Using CP2K at the LDA level, we have calculated the mean nearest-neighbour distance and density of 7 crystals that contain germanium. The results are collected in the table below. The mean atomic mass is not a calculated quantity but follows directly from the chemical formula.

| crystal | mean nearest-neighbour distance (Å) | density (g/cm³) | mean atomic mass (u) |
|---|---|---|---|
| Sc2Ge2Te5 (P3m1) | 2.8314 | 5.94 | 97.02 |
| Ca3GeO (Imma) | 2.4745 | 3.47 | 41.77 |
| Ge3Bi2Te6 (R3m) | 2.9242 | 7.27 | 127.40 |
| YGeSbS4 (I-4m2) | 2.6507 | 4.43 | 58.79 |
| GeSiC2 (P-4m2) | 1.8957 | 4.82 | 31.18 |
| ZnCu2GeTe4 (I-4) | 2.5480 | 6.13 | 96.94 |
| Zn3GeO4 (R3m) | 1.9521 | 5.86 | 41.60 |

On the whole, the data show a positive tendency, with a higher mean atomic mass mostly found alongside a higher density. Comparing GeSiC2 with Ca3GeO illustrates a departure from the trend. With a density of 4.82 g/cm³ against 3.47 g/cm³, GeSiC2 might be expected to follow the pattern, yet its mean atomic mass of 31.18 u is lower than the 41.77 u found for Ca3GeO. The lower density of Ca3GeO relative to GeSiC2, despite its heavier atoms, arises entirely from its larger volume per atom (19.997 Å³ against 10.742 Å³). A second counter-example is provided by Zn3GeO4 and YGeSbS4, where Zn3GeO4 has the higher density (5.86 g/cm³ and 4.43 g/cm³, respectively) but its mean atomic mass is lower (41.60 u and 58.79 u, respectively). The atoms of YGeSbS4 take up more room than those of Zn3GeO4 (22.019 Å³ against 11.783 Å³ per atom), and this accounts for its lower density in spite of their greater mass. Ge3Bi2Te6 shows the highest density of the set (7.27 g/cm³). At the other end lies Ca3GeO, with 3.47 g/cm³.